The band gap on the k-point mesh and net spin moment per atom of crystals of space group P6_3mc from calculation

The table lists the band gap on the k-point mesh and net spin moment per atom of 12 crystals of space group P6_3mc, calculated with r2SCAN in VASP 6.6.1. The crystal structures had been relaxed beforehand with PBE+U. Gaps under 0.1 eV are given as zero. The mean atomic mass is independent of the calculations, being determined by the formula.

```
crystal     mean atomic mass (u)  gap on the k-point mesh (eV)  net moment per atom (μB)
Mn3SnO8                     34.3                          1.82                      0.75
KV3F10                      27.3                          1.23                      0.43
Cs3VF8                      50.1                          1.16                      0.00
K3Na3MnO4                   27.7                          1.16                      0.00
Rb6FeO4                     57.5                          0.77                      0.00
MnTl6O4                    122.3                          0.77                      0.46
Rb6MnO4                     57.4                          0.62                      0.00
ScMn3CuO8                   30.9                          0.38                      0.69
MgV3HgO8                    38.9                          0.32                      0.23
FeAg6O4                     69.7                          0.00                      0.00
CoAg6O4                     70.0                          0.00                      0.29
Ni3Cu2SnO8                  39.3                          0.00                      0.14
```

Across the table, the mean atomic mass varies without evident dependence on the net spin moment per atom.